**Density, formation energy, band gap and volume per atom of crystals that contain iodine**

The table lists density, formation energy, band gap and volume per atom for 15 crystals that contain iodine, all calculated with r2SCAN+D3(BJ) in VASP.

```
crystal,structure,density (g/cm³),formation energy (eV/atom),band gap (eV),volume per atom (Å³)
Be4IBr6Cl,Pm,3.5,-1.2976,5.451,27.12
Ca4CI4,I4/mmm,4.3,-1.2755,0.306,29.16
NbI2Cl2,Immm,4.6,-1.2462,1.189,30.22
Bi2IClO2,Pmn2_1,7.4,-1.2264,2.401,22.82
Mg2PI,R3m,2.9,-0.8118,1.618,29.41
SbAsS2I2,P2_1/m,4.9,-0.4200,1.677,28.91
CuI,zinc blende,5.9,-0.3470,1.744,26.69
AsSI,Pnma,4.7,-0.3256,1.562,27.44
NbAlAs2I2,P2/m,5.5,-0.2718,0.000,26.45
In2SbI,P6_3mc,4.9,-0.2336,0.681,40.37
PI5,P4/nmm,4.6,-0.1834,0.000,39.97
HgI,wurtzite,7.1,-0.1576,0.000,38.41
ReWMo2P4I4,Pm,7.4,-0.0194,0.000,22.36
WAsI,Pm,9.1,0.1545,0.000,23.55
InAuIN,R3m,8.8,0.3621,0.000,21.38
```

The formation energy is highest for InAuIN (0.3621 eV/atom) and lowest for Be4IBr6Cl (-1.2976 eV/atom). On the whole, the crystals with a larger band gap are those with a lower formation energy, with some exceptions. Compare CuI with Ca4CI4: CuI has the larger band gap, 1.744 eV against 0.306 eV, and still its formation energy (-0.3470 eV/atom) is higher than that of Ca4CI4 (-1.2755 eV/atom). On average, the formation energy is -1.2567 eV/atom for the 3 crystals that contain chlorine and -0.2941 eV/atom for the others. Whether every crystal here can actually be made is not shown by these calculations. Some are known only on paper.